Overview of change in volume per atom and density of states near the Fermi level in point defects in crystals that contain silicon

All 12 point defects in crystals that contain silicon in the table were calculated in VASP 6.6.1 with PBE, and the change in volume per atom and density of states near the Fermi level given are the resulting values.

```
crystal     crystal structure                                                             defect  change in volume (%)  DOS within 0.4 eV of the Fermi level (states/eV per atom)
SiGe2Pb                   R3m                                                             25% Ga                 -5.00                                                       0.18
ZrCuSi2                P4/nmm  As-doped, −1% biaxial strain in the (001) plane, cell of 32 atoms                  0.57                                                       0.30
PtSi                     Pnma                                                             25% Ag                  3.33                                                       0.32
LaFeSi                 P4/nmm                                         Ni-doped, cell of 24 atoms                 -0.04                                                       0.80
NbSiC2                   P3m1                                          N-doped, cell of 32 atoms                 -0.70                                                       0.32
NiPtSi2                Pmn2_1                  12.5% Pd, −3.6% biaxial strain in the (010) plane                  0.95                                                       0.29
Ni2PtIrSi4                 Pm                      25% Pd, −1% biaxial strain in the (100) plane                  1.67                                                       0.27
Ta2Si3C5                  R3m                                          N-doped, cell of 30 atoms                 -0.74                                                       0.24
ZrSi                     Pnma                 6.25% Nb, −0.75% biaxial strain in the (010) plane                 -0.54                                                       0.33
TiSi2                    Fddd                                                              25% V                 -2.71                                                       0.33
LaPt2Si2               P4/nmm                                                             25% Ge                  1.74                                                       0.51
Cr3Si                   Pm-3n                                                           12.5% Ga                  0.64                                                       0.71
```

Knowing the change in volume per atom of a crystal in this table tells one little about its density of states near the Fermi level. PtSi with 25% Ag has the largest change in volume per atom in the table, at 3.33 %, while SiGe2Pb with 25% Ga has the smallest change in volume per atom, at -5.00 %.